The following table collects calculated volume per atom and formation energy for 21 crystals of space group P3m1. We obtain them with SevenNet-l3i5 in SevenNet 0.13.0.

<table>
<tr><th>crystal</th><th>volume per atom (Å³)</th><th>formation energy (eV/atom)</th></tr>
<tr><td>CoIrRu</td><td>13.4</td><td>0.0511</td></tr>
<tr><td>TiNi3PtSi</td><td>12.8</td><td>-0.5284</td></tr>
<tr><td>InCu7Ag2Sn2</td><td>15.6</td><td>0.0483</td></tr>
<tr><td>La5ScO9</td><td>15.8</td><td>-3.3757</td></tr>
<tr><td>AlGaInAs3</td><td>25.7</td><td>-0.3396</td></tr>
<tr><td>Ge2Sn5C3</td><td>20.5</td><td>0.6530</td></tr>
<tr><td>TiSiSn2O8</td><td>24.9</td><td>-2.0544</td></tr>
<tr><td>In3AsPN</td><td>23.6</td><td>0.0194</td></tr>
<tr><td>In2PN</td><td>20.6</td><td>0.0625</td></tr>
<tr><td>HfSiC2</td><td>13.3</td><td>-0.1205</td></tr>
<tr><td>AlGa3In2Sb6</td><td>32.2</td><td>-0.1214</td></tr>
<tr><td>Mg3Zn5O8</td><td>12.3</td><td>-1.8899</td></tr>
<tr><td>Al2GaP3</td><td>20.8</td><td>-0.5725</td></tr>
<tr><td>MgZnHgSe3</td><td>21.7</td><td>-0.5151</td></tr>
<tr><td>Zr3CrMo2N6</td><td>11.1</td><td>-0.8150</td></tr>
<tr><td>Ga3SbAsP</td><td>24.5</td><td>-0.2628</td></tr>
<tr><td>CoCu2AuSn4</td><td>19.6</td><td>-0.0646</td></tr>
<tr><td>ZrTi3O8</td><td>26.4</td><td>-3.0424</td></tr>
<tr><td>CuAgSn3</td><td>23.4</td><td>0.0798</td></tr>
<tr><td>ScAlBN3</td><td>10.3</td><td>-0.9509</td></tr>
<tr><td>AlCo2Ag2P</td><td>14.7</td><td>-0.1445</td></tr>
</table>

Of all entries, AlGa3In2Sb6 has the largest volume per atom, at 32.2 Å³, and ScAlBN3 the smallest volume per atom, at 10.3 Å³. In this table, the volume per atom and the formation energy show no clear relation. A similar volume per atom, 24.9 Å³ for TiSiSn2O8 and 24.5 Å³ for Ga3SbAsP, does not bring a similar formation energy. The values are -2.0544 eV/atom and -0.2628 eV/atom.